For each of 7 crystals of space group P-6m2, the workflow calculated the minimum direct gap, effective electron mass, effective hole mass and bulk modulus with PBE, using GPAW 26.7.0. The results are collected in the following table.

```json
[
  {"crystal": "Tl3Br2Cl", "minimum direct gap (eV)": 2.1, "electron mass (mₑ)": 0.29, "hole mass (mₑ)": 0.43, "bulk modulus (GPa)": 16.4},
  {"crystal": "Tl3ICl2", "minimum direct gap (eV)": 2.0, "electron mass (mₑ)": 0.27, "hole mass (mₑ)": 0.42, "bulk modulus (GPa)": 16.6},
  {"crystal": "Na3BrCl2", "minimum direct gap (eV)": 3.9, "electron mass (mₑ)": 0.39, "hole mass (mₑ)": 1.15, "bulk modulus (GPa)": 22.1},
  {"crystal": "Ba3Te2Se", "minimum direct gap (eV)": 2.1, "electron mass (mₑ)": 0.54, "hole mass (mₑ)": 0.45, "bulk modulus (GPa)": 29.6},
  {"crystal": "Ca3Te2Se", "minimum direct gap (eV)": 2.5, "electron mass (mₑ)": 0.51, "hole mass (mₑ)": 0.46, "bulk modulus (GPa)": 39.4},
  {"crystal": "La2Se2S", "minimum direct gap (eV)": 1.6, "electron mass (mₑ)": 0.91, "hole mass (mₑ)": 0.44, "bulk modulus (GPa)": 47.8},
  {"crystal": "Y2Se2S", "minimum direct gap (eV)": 1.7, "electron mass (mₑ)": 0.85, "hole mass (mₑ)": 0.30, "bulk modulus (GPa)": 56.2}
]
```

The two properties tend to move together: where the bulk modulus is higher, the effective electron mass is usually larger too. One exception is Tl3ICl2 compared with Tl3Br2Cl. Although the bulk modulus of Tl3ICl2 is higher, at 16.6 GPa against 16.4 GPa, its effective electron mass of 0.27 mₑ is smaller than the 0.29 mₑ of Tl3Br2Cl. For the 4 entries that contain selenium, the bulk modulus averages 43.2 GPa, compared with 18.4 GPa for all other entries.